# Poisson's ratio, elastic constant C12 and elastic constant C11 computed for crystals that contain lithium

Below you will find 8 crystals that contain lithium, each with its Poisson's ratio, elastic constant C12 and elastic constant C11 as calculated in the unnamed code with PBEsol.

\begin{tabular}{lrrr}
\hline
crystal & Poisson's ratio & C12 (GPa) & C11 (GPa) \\
\hline
Li2PbF6 (P321) & 0.31 & 31.85 & 66.0 \\
Li2NbF6 (P-31m) & 0.26 & 34.11 & 94.5 \\
Li2ZrF6 (P-31m) & 0.25 & 30.27 & 97.8 \\
Li2HfF6 (P-31m) & 0.24 & 30.12 & 99.3 \\
LiInSe2 (I4\_1/amd) & 0.23 & 23.91 & 100.9 \\
LiSbSe2 (I4\_1/amd) & 0.24 & 26.77 & 142.2 \\
LiScRhSb (F-43m) & 0.28 & 93.61 & 169.8 \\
LiTaO3 (cubic perovskite) & 0.28 & 73.73 & 478.6 \\
\hline
\end{tabular}

The Poisson's ratio ranges from 0.23 for LiInSe2 up to 0.31 for Li2PbF6. The elastic constant C12 and the Poisson's ratio mostly move together in this table, with a higher elastic constant C12 usually meaning a higher Poisson's ratio. Compare LiScRhSb with Li2PbF6: the elastic constant C12 is 93.61 GPa for LiScRhSb and 31.85 GPa for Li2PbF6, so LiScRhSb has the higher elastic constant C12. Even so, its Poisson's ratio of 0.28 is lower than the 0.31 of Li2PbF6.